### Results for crystals of four elements: volume per atom, density, minimum direct gap and formation energy

For 9 crystals of four elements, the volume per atom, density, minimum direct gap and formation energy were calculated with r2SCAN using the unnamed plane-wave code. The results are tabulated below.

\begin{tabular}{lrrrr}
\hline
crystal & volume per atom (Å³) & density (g/cm³) & minimum direct gap (eV) & formation energy (eV/atom) \\
\hline
Ta2NbAsO10 (Pm) & 13.23 & 6.2 & 1.2 & -2.4481 \\
Zr2HfTiO8 (Cmm2) & 12.15 & 6.1 & 3.1 & -3.5919 \\
Sr4AlSbO8 (C2/m) & 13.62 & 5.5 & 3.7 & -2.8556 \\
Zn3TeSeS (Imm2) & 23.46 & 5.1 & 1.6 & -0.7601 \\
ZrTiGe2O6 (Pmm2) & 13.33 & 4.7 & 2.5 & -2.3453 \\
Al3Ga3Sb2As4 (Cm) & 24.81 & 4.6 & 1.1 & -0.4221 \\
SrCaTi2O6 (Amm2) & 11.78 & 4.5 & 2.8 & -3.4242 \\
MgGePN (P3m1) & 16.79 & 3.5 & 2.4 & -0.4929 \\
K4HfCO6 (Imm2) & 17.56 & 3.5 & 4.0 & -2.1726 \\
\hline
\end{tabular}

A larger volume per atom tended to go with a higher formation energy in this table. Against this tendency, the formation energy of Zr2HfTiO8 (−3.5919 eV/atom) was lower than that of SrCaTi2O6 (−3.4242 eV/atom), even though Zr2HfTiO8 had the larger volume per atom (12.15 Å³ against 11.78 Å³). The volume per atom was largest for Al3Ga3Sb2As4 (24.81 Å³) and smallest for SrCaTi2O6 (11.78 Å³). Some of these crystals exist only on paper. Calculations of this kind gave no indication whether all of them can be made.